Calculated volume per atom, density and density of states near the Fermi level for crystals that contain ruthenium

This table contains calculated values of volume per atom, density and density of states near the Fermi level for 17 crystals that contain ruthenium. The calculations used WC and were carried out in SIESTA. Mean atomic mass is listed for reference. It is determined by the formula and not by the calculations.

```
crystal                    mean atomic mass (u)  volume per atom (Å³)  density (g/cm³)  DOS within 0.2 eV of the Fermi level (states/eV per atom)
Ti2FeRuO6 (R3)                            34.86                10.178            5.688                                                       0.53
Sc2FeRuO6 (R3)                            34.28                10.827            5.258                                                       0.51
KScRu2O6 (I-42m)                          38.22                11.259            5.636                                                       0.68
SrRuO3 (cubic perovskite)                 47.34                12.081            6.506                                                       0.58
NiCuRu2 (Pmmm)                            81.09                12.312           10.937                                                       1.13
Sr2HfRuO6 (I4/m)                          55.08                12.719            7.191                                                       0.27
NiRu3 (P-6m2)                             90.48                12.847           11.695                                                       0.98
AlRu (CsCl type)                          64.03                13.315            7.985                                                       0.79
RhRu4 (I4/mmm)                           101.44                13.608           12.378                                                       1.06
V2RuMo (Heusler)                          74.73                13.649            9.091                                                       0.52
TiRu (CsCl type)                          74.47                14.284            8.657                                                       0.25
Ta3Ru5W2 (P4/mmm)                        141.59                15.259           15.408                                                       1.02
YRu2P2 (I4/mmm)                           70.60                15.448            7.589                                                       0.38
TaRu (CsCl type)                         141.01                15.617           14.993                                                       1.51
NbRu (CsCl type)                          96.99                15.642           10.296                                                       1.57
HfRu2W (Pmmm)                            141.12                15.744           14.884                                                       1.02
ZrRu (CsCl type)                          96.15                17.031            9.375                                                       0.30
```

- In general, where the volume per atom is larger, the mean atomic mass is higher too.
- The tendency does not hold for ZrRu compared with Ta3Ru5W2. Although the volume per atom of ZrRu is larger (17.031 Å³ against 15.259 Å³), its mean atomic mass, 96.15 u, is lower than the 141.59 u of Ta3Ru5W2.
- The largest value of volume per atom is found for ZrRu, the smallest for Ti2FeRuO6. The two values are 17.031 Å³ and 10.178 Å³.
- The volume per atom is almost equal for TaRu (15.617 Å³) and NbRu (15.642 Å³). The mean atomic mass, however, differs clearly: 141.01 u against 96.99 u.
- Averaged over the 5 crystals that contain oxygen, the volume per atom is 11.413 Å³. Averaged over the rest, it is 14.563 Å³.